Point defects in crystals that contain nitrogen: density of states near the Fermi level, change in volume per atom and distance to the site's neighbours

This log entry collects the density of states near the Fermi level, change in volume per atom and distance to the site's neighbours of 8 point defects in crystals that contain nitrogen, calculated at the PBEsol level in the unnamed plane-wave code.

```
crystal,crystal structure,defect,DOS within 0.4 eV of the Fermi level (states/eV per atom),change in volume (%),mean distance to neighbours (Å)
Zr2CN,R-3m,"Cl-doped, cell of 32 atoms",0.28,2.1,2.51
Zr3HfN4,Imm2,6.25% Cl,0.28,2.8,2.45
TiTaCN,R3m,"Bi-doped, cell of 28 atoms",0.31,3.7,2.34
Ti6CN5,C2/m,"B-doped, cell of 24 atoms",0.35,1.4,2.14
Ti2CN,C2/m,25% O,0.35,0.4,2.17
NbMoN2,P-6m2,6.25% C,0.37,0.2,2.19
ZrMoN2,P-6m2,12.5% W,0.41,0.0,2.10
Zr3CN,R-3,"Sc-doped, cell of 30 atoms",0.61,-0.2,2.29
```

Sorting by change in volume per atom roughly reverses the order by density of states near the Fermi level, with a larger change in volume per atom usually meaning a lower density of states near the Fermi level. Not every pair follows the tendency. The change in volume per atom of Bi-doped TiTaCN is larger than that of Cl-doped Zr2CN (3.7 % versus 2.1 %), while its density of states near the Fermi level of 0.31 states/eV per atom is higher than the 0.28 states/eV per atom of Cl-doped Zr2CN.